# Volumes per atom computed for crystals that contain germanium

For this table I ran UPET 0.3.1 with PET-OMAD-S on 12 crystals that contain germanium and took their volumes per atom from the output. The mean atomic mass I list is simply worked out from the formula of each crystal.

```
crystal     structure  volume per atom (Å³)  mean atomic mass (u)
GePbSeS        Pmc2_1                 23.59                    98
GeSn             Iba2                 25.89                    96
GeSn             Pmna                 28.30                    96
ZnGeAs2          Ama2                 22.55                    72
TaGeC2         P6_3mc                 13.09                    69
V5Ge3          I4/mcm                 13.38                    59
Sc2GeSe2S2       Imm2                 21.32                    55
SiGe               Pm                 21.24                    50
Si2GeSn3N8         Cm                 11.00                    43
Si13Ge            R3m                 20.20                    31
SiGeO4         Pmn2_1                  8.63                    27
SiGeO4             C2                 15.67                    27
```

There is a loose tendency for crystals with a higher mean atomic mass to have a larger volume per atom too. An exception I noticed is TaGeC2: its mean atomic mass of 69 u is above the 50 u of SiGe, but its volume per atom, 13.09 Å³, is smaller than the 21.24 Å³ I get for SiGe.